The following table contains calculated values: the density and minimum direct gap of 11 crystals of space group I-4m2, obtained with MS2 in VASP. The mean atomic mass follows from the formula and is therefore not a calculated result.

| crystal | density (g/cm³) | mean atomic mass (u) | minimum direct gap (eV) |
|---|---|---|---|
| Cd3Hg2Se5 | 6.51 | 113 | 0.15 |
| Cd3Hg2Te5 | 6.63 | 138 | 0.28 |
| Si3Ge5Sn2 | 4.73 | 68 | 0.42 |
| Cd3Hg2S5 | 5.81 | 90 | 0.61 |
| SiGe4 | 4.74 | 64 | 0.66 |
| AlIn2As3 | 5.06 | 80 | 0.73 |
| Y2ScInN4 | 6.12 | 49 | 1.10 |
| HfSi2GeO8 | 5.99 | 36 | 1.93 |
| GeSnO4 | 5.81 | 43 | 2.18 |
| HfSi2SnO8 | 6.27 | 40 | 3.46 |
| HfGeO4 | 7.09 | 53 | 3.61 |

A tendency can be seen in the table: a larger minimum direct gap mostly comes with a lower mean atomic mass. HfGeO4 and HfSi2GeO8 form an exception: with minimum direct gap values of 3.61 eV and 1.93 eV, the mean atomic mass of HfGeO4 (53 u) is higher than that of HfSi2GeO8 (36 u). The minimum direct gap does not change in one direction along the series Cd3Hg2S5 0.61 eV, Cd3Hg2Se5 0.15 eV, Cd3Hg2Te5 0.28 eV, although only one element is replaced by the next one down its group. Averaged over the 3 crystals that contain hafnium, the minimum direct gap is 3.00 eV. For the remaining crystals the mean is 0.77 eV. HfGeO4 shows the largest minimum direct gap in the table (3.61 eV), while the smallest belongs to Cd3Hg2Se5 (0.15 eV). Some of these crystals exist only on paper, and calculations of this kind do not show whether all of them can be made.